### Comparing band gap and lattice parameter c across crystals of space group P4/mmm

I calculated the band gap and lattice parameter c of 6 crystals of space group P4/mmm with LDA+U. The program used was the unnamed code. The results are collected in the table.

```
crystal    band gap (eV)  c (Å)
SrCaHf2O6           3.66  4.052
SrCaZr2O6           3.31  4.080
Sr2HfTiO6           2.80  3.990
SrCaTi2O6           2.34  3.839
HfTiPb2O6           2.28  4.014
SrCaNb2O6           0.00  3.971
```

The table spans values of the lattice parameter c from 3.839 Å to 4.080 Å. The top value is found for SrCaZr2O6. The bottom value is found for SrCaTi2O6. The columns for lattice parameter c and band gap show a trend. The band gap mostly increases as the lattice parameter c increases. The trend does not hold for SrCaZr2O6 and SrCaHf2O6. SrCaZr2O6 has a lattice parameter c of 4.080 Å, while SrCaHf2O6 has 4.052 Å. However, SrCaZr2O6 has a band gap of 3.31 eV, which is smaller than the 3.66 eV of SrCaHf2O6. The 3 crystals that contain titanium have a mean lattice parameter c of 3.948 Å. The other crystals have a mean lattice parameter c of 4.034 Å. The series SrCaTi2O6 3.839 Å, SrCaZr2O6 4.080 Å, SrCaHf2O6 4.052 Å follows one group of the periodic table downward. The lattice parameter c goes up and down along this series.